**Crystals that contain scandium: minimum direct gaps**

The 15 crystals that contain scandium in the table come with their minimum direct gaps. These are PBEsol results from SIESTA. We did not relax the structures again here. They had already been relaxed with PBE. The mean atomic mass is not a calculated result. It follows from the formula.

| crystal | mean atomic mass (u) | minimum direct gap (eV) |
|---|---|---|
| Sc4Se3O3 (P2/m) | 46.5 | 0.32 |
| Y2Sc4GaN7 (R3m) | 37.5 | 0.87 |
| ScAuSeS (R3m) | 88.2 | 1.15 |
| Sc2GaInN4 (P3m1) | 41.3 | 1.36 |
| Y2ScInN4 (R3m) | 49.2 | 1.46 |
| Sc4In3N7 (R-3m) | 44.5 | 1.55 |
| Ba2ScTaO6 (Amm2) | 59.7 | 1.71 |
| ScZnInO4 (R3m) | 41.3 | 1.75 |
| Sc5InN6 (R32) | 35.3 | 1.90 |
| ScGaN2 (P3m1) | 35.7 | 2.17 |
| YScAl2Ga4N8 (I-4m2) | 36.2 | 2.20 |
| LaYSc2O6 (P4/mmm) | 41.4 | 2.52 |
| ScNbSi2O8 (I-4m2) | 26.8 | 2.90 |
| ScAl2BN4 (Pm) | 20.7 | 3.22 |
| ScAl3O6 (Cm) | 22.2 | 4.20 |

The largest minimum direct gap in the table belongs to ScAl3O6, at 4.20 eV. The smallest belongs to Sc4Se3O3, at 0.32 eV. A higher mean atomic mass mostly goes with a smaller minimum direct gap here. Ba2ScTaO6 breaks the pattern when set beside Y2Sc4GaN7. Its mean atomic mass is higher (59.7 u against 37.5 u). Its minimum direct gap, however, is larger (1.71 eV against 0.87 eV). Likewise, LaYSc2O6 and Sc5InN6 do not follow the tendency. The mean atomic mass is higher for LaYSc2O6 (41.4 u) than for Sc5InN6 (35.3 u). The minimum direct gap of LaYSc2O6 is nonetheless larger (2.52 eV vs. 1.90 eV). Among the entries, 3 contain aluminium. Their minimum direct gap averages 3.21 eV, while the other crystals average 1.64 eV.

Not every crystal here is known to be makeable. Calculations like these cannot settle that. Some exist only on paper.